Computed density of states near the Fermi level, formation energy and Fermi velocity: crystals of space group R-3m

For 15 crystals of space group R-3m, density of states near the Fermi level, formation energy and Fermi velocity were calculated with PBE in ABINIT 10.8.3 and are tabulated below.

| crystal | DOS within 0.2 eV of the Fermi level (states/eV per atom) | formation energy (eV/atom) | mean Fermi velocity (×10⁵ m/s) |
|---|---|---|---|
| CaZrP2 | 0.15 | -1.31 | 5.7 |
| Ag3Au | 0.27 | -0.02 | 13.1 |
| AgAu | 0.28 | -0.03 | 12.9 |
| GaAuTe2 | 0.53 | -0.12 | 8.1 |
| GaBi | 0.57 | 0.14 | 11.0 |
| TaAl | 0.63 | -0.07 | 4.7 |
| WMo | 0.78 | 0.39 | 6.7 |
| ReMo | 0.91 | 0.21 | 6.3 |
| RuMo | 1.06 | 0.13 | 5.4 |
| YNb | 1.32 | 0.49 | 4.3 |
| TiPt | 1.34 | -0.58 | 3.3 |
| CoRu | 1.40 | 0.20 | 4.0 |
| CoRh | 1.47 | 0.07 | 3.5 |
| AuPd3 | 1.65 | -0.01 | 2.6 |
| TaV | 1.75 | 0.32 | 3.6 |

With 1.75 states/eV per atom, TaV tops the table in density of states near the Fermi level. At the bottom is CaZrP2, with 0.15 states/eV per atom. Where the Fermi velocity is higher, the density of states near the Fermi level is usually lower. An exception: GaBi has the higher Fermi velocity (11.0 ×10⁵ m/s against 5.7 ×10⁵ m/s for CaZrP2) but a higher density of states near the Fermi level (0.57 states/eV per atom against 0.15 states/eV per atom).